### Crystals that contain chlorine: band gaps

In this section we turn to 10 crystals that contain chlorine, whose band gaps were calculated with LAK using VASP 6.6.1 and are set out in the table below. Before these calculations were made, the structures had been relaxed with a different method, PBE. Of the quantities in the table, only the mean atomic mass is not a calculated result, being given by the formula of each crystal.

```
crystal	structure	band gap (eV)	mean atomic mass (u)
Rb2TiCl6	Fm-3m	2.6	47.94
Cs2TiCl6	Fm-3m	2.7	58.49
In2Tl2IBr2Cl	P4mm	2.1	120.07
CsRbCl2O6	R3m	5.9	38.53
Li4BrCl3	R-3m	6.2	26.75
TlCl	rock salt	2.9	119.91
Cs2InAuCl6	Pmn2_1	1.4	79.03
KLaCl4	R-3m	4.9	53.30
TiBrCl	P4/nmm	2.0	54.41
Pb2SbCl	P4/mmm	0.0	142.90
```

- Among these crystals the band gap is largest for Li4BrCl3, at 6.2 eV, and smallest for Pb2SbCl, at 0.0 eV.
- Comparing the mean atomic mass with the band gap, one finds that a higher mean atomic mass goes with a smaller band gap in most of the table.
- Compare TlCl and TiBrCl. Although the mean atomic mass of TlCl is higher (119.91 u against 54.41 u), its band gap (2.9 eV) is larger than the 2.0 eV of TiBrCl.